For this exercise, 12 crystals that contain arsenic were calculated with LDA in GPAW 26.7.0, and the table gives their band gap, volume per atom and effective hole mass. Band gaps calculated with LDA are usually smaller than measured ones.

| crystal | structure | band gap (eV) | volume per atom (Å³) | hole mass (mₑ) |
|---|---|---|---|---|
| Al3Ga4As7 | Cm | 1.1 | 22.35 | 0.15 |
| Al3GaSb2As2 | Cmm2 | 0.4 | 25.17 | 0.15 |
| ZnCdSi2As4 | I-4 | 0.9 | 21.88 | 0.16 |
| Ga4AsP3 | P-43m | 1.2 | 20.61 | 0.17 |
| Al3GaSb3As | R3m | 0.3 | 26.63 | 0.18 |
| Al4SbAs2P | P-42m | 0.6 | 23.17 | 0.25 |
| OsAsP | P2/m | 0.6 | 15.42 | 0.30 |
| Al6As5N | P31m | 0.8 | 19.68 | 0.31 |
| Al3AsP2 | I-4m2 | 1.3 | 20.82 | 0.31 |
| Al3CuAs2Se2 | P-4m2 | 1.0 | 21.55 | 0.34 |
| Ga2Sb2As3P | Pm | 0.6 | 25.01 | 0.37 |
| Ga4As2BrCl | Pm | 0.9 | 26.01 | 0.88 |

Knowing the band gap of a crystal here tells us little about its effective hole mass.